This table gathers the formation energy, Young's modulus, volume per atom and bulk modulus of 12 crystals that contain lanthanum, all computed at the SevenNet-l3i5 level with SevenNet 0.13.0. These calculations do not reveal whether each crystal can be made in practice. Some of the structures considered here are purely hypothetical.

```
crystal,structure,formation energy (eV/atom),Young's modulus (GPa),volume per atom (Å³),bulk modulus (GPa)
La3LuZr4O14,R-3m,-3.4463,204.37,14.290,157.88
LaScTa2O8,P2,-3.1795,126.25,13.150,135.77
La2ScGaO6,C2/m,-3.0937,173.03,12.844,155.56
NaLaTi2O6,P4/mmm,-3.0419,222.42,11.958,175.00
LaTeO,Cmce,-2.4632,76.39,23.711,68.86
Ca2LaRuO6,R-3,-2.3678,136.34,14.408,116.99
KLaIrO4,I4mm,-1.8423,127.11,14.275,121.86
LaIrGe,I4_1md,-0.8682,53.79,23.156,104.16
LaSiGe,I-4m2,-0.6835,45.79,23.081,64.76
La2MnFeSi2,P-4m2,-0.5601,71.25,19.831,60.64
LaMoSb3,Pbcm,-0.5104,72.94,26.126,68.08
La2CdCu2,Cmmm,-0.2851,37.09,24.495,51.83
```

Among these crystals, NaLaTi2O6 has the highest bulk modulus, at 175.00 GPa, and La2CdCu2 the lowest, at 51.83 GPa. There is a general tendency for the Young's modulus to be higher where the bulk modulus is higher. One departure from the rule concerns LaScTa2O8 and Ca2LaRuO6. Although LaScTa2O8 has the higher bulk modulus (135.77 GPa, compared with 116.99 GPa), its Young's modulus of 126.25 GPa is lower than the 136.34 GPa of Ca2LaRuO6. A mean bulk modulus of 133.13 GPa is found for the 7 entries that contain oxygen, compared with 69.89 GPa for the rest.